Calculated electron affinity and band gap of films that contain oxygen

For 8 films that contain oxygen, the table gives the electron affinity and band gap. These are calculated values, obtained with PBE in GPAW 26.7.0. The crystal structures were relaxed beforehand with PBEsol.

| crystal | crystal structure | film | electron affinity (eV) | band gap (eV) |
|---|---|---|---|---|
| HfTiO4(100) | C2 | 7.3 Å | 4.453 | 3.199 |
| TiO2(001) | P2_1/c | 7.4 Å | 4.868 | 2.819 |
| LaTaSi2O8(100) | I-4m2 | 10.3 Å | 3.828 | 3.096 |
| YGaO3(001) | C2/m | 6.0 Å | 4.130 | 2.236 |
| HfGeO4(001) | I4_1/a | 10.4 Å | 3.714 | 3.826 |
| MgO(110) | rock salt | 4.5 Å | 3.084 | 1.342 |
| TaInO4(001) | – | 8 Å, O at the surface | 3.920 | 2.648 |
| SiO2(001) | rutile | 6.7 Å | 4.367 | 2.446 |

The band gap spans from 1.342 eV for MgO(110) to 3.826 eV for HfGeO4(001). We see no clear trend linking the electron affinity to the band gap in this set.